Calculated electron affinity, band gap and surface energy of films with (100) faces

For 16 films with (100) faces, the table lists electron affinity, band gap and surface energy. These are calculated values, obtained with PBE in Quantum ESPRESSO.

| crystal | crystal structure | film | electron affinity (eV) | band gap (eV) | surface energy (J/m²) |
|---|---|---|---|---|---|
| InTe(100) | I4/mcm | 4.3 Å | 4.3 | 0.6 | 0.1 |
| Zn4HgTeSe4(100) | Imm2 | 4.2 Å | 3.8 | 1.7 | 0.2 |
| Zn5TeSe2S2(100) | I-4m2 | 6.1 Å | 3.7 | 1.5 | 0.3 |
| In5Sb3As2(100) | I-4m2 | 6.9 Å | 4.3 | 0.3 | 0.4 |
| In5AsP4(100) | I-4m2 | 4.2 Å | 3.6 | 1.7 | 0.4 |
| HfTiO4(100) | I-4m2 | 7.8 Å | 3.8 | 3.0 | 0.6 |
| ZrO2(100) | P4_2/nmc | 3.6 Å | 2.7 | 3.6 | 0.8 |
| Zn2CdO3(100) | C2 | 10.2 Å | 4.9 | 0.7 | 0.8 |
| AlGa4P5(100) | I-4m2 | 7.8 Å | 4.1 | 1.3 | 0.8 |
| HfGeO4(100) | Cmmm | 9.9 Å | 7.0 | 0.6 | 0.9 |
| Al2GaP3(100) | I-4m2 | 5.8 Å | 5.1 | 0.5 | 0.9 |
| ScGaO3(100) | Pnma | 5.4 Å | 3.4 | 2.4 | 1.3 |
| Ga2InN3(100) | Cmc2_1 | 10.0 Å | 4.9 | 1.2 | 1.5 |
| GaAlN2(100) | Pca2_1 | 5.5 Å | 3.5 | 2.2 | 1.7 |
| SiO2(100) | P2_1 | 13.1 Å | 5.0 | 1.5 | 1.8 |
| YAl3N4(100) | C2/m | 9.9 Å | 2.6 | 1.2 | 1.8 |

- HfGeO4(100) has the largest electron affinity in the table, at 7.0 eV, and YAl3N4(100) the smallest, at 2.6 eV.
- If you compare two crystals, the one with the larger band gap usually has the smaller electron affinity.
- HfTiO4(100) goes against this: its band gap is larger than that of YAl3N4(100) (3.0 eV against 1.2 eV), yet its electron affinity is larger (3.8 eV against 2.6 eV).